Computed formation energy, density and volume per atom of selected crystals that contain antimony

The table lists the formation energy, density and volume per atom of 10 crystals that contain antimony, calculated with OFR2 in VASP 6.6.1.

| crystal | formation energy (eV/atom) | density (g/cm³) | volume per atom (Å³) |
|---|---|---|---|
| Al4SbAs3 (Pm-3m) | −0.1372 | 4.838 | 19.5 |
| Al3SbAs2 (Cmcm) | −0.1786 | 4.954 | 19.7 |
| Al2SbAs (P-6m2) | −0.1148 | 5.074 | 20.5 |
| Al3Sb2As (Cmcm) | −0.0865 | 5.168 | 21.4 |
| Al4Sb3As (Pm-3m) | −0.0066 | 5.181 | 22.0 |
| Al6Sb5As (P-62m) | −0.0409 | 5.267 | 22.2 |
| AlSb (NiAs type) | −0.0037 | 5.351 | 23.1 |
| InSb (zinc blende) | −0.1768 | 5.714 | 34.4 |
| MgSn2Sb2 (R-3m) | −0.1137 | 6.083 | 27.6 |
| InSb (Cmcm) | −0.0569 | 7.078 | 27.7 |

Across the table, volume per atom and density tend to increase together: crystals with a larger volume per atom mostly have a higher density. InSb (zinc blende) and MgSn2Sb2 run counter to this trend. The volume per atom is 34.4 Å³ for InSb (zinc blende) and 27.6 Å³ for MgSn2Sb2, whereas the density is 5.714 g/cm³ and 6.083 g/cm³, so that the density of InSb (zinc blende) is lower despite its larger volume per atom.

Density is the mean atomic mass divided by the volume per atom. With the mass in u and the volume in Å³, the quotient is multiplied by 1.6605 to give g/cm³. With 34.4 Å³, InSb (zinc blende) shows the largest volume per atom of the crystals listed, whereas Al4SbAs3 shows the smallest volume per atom, 19.5 Å³.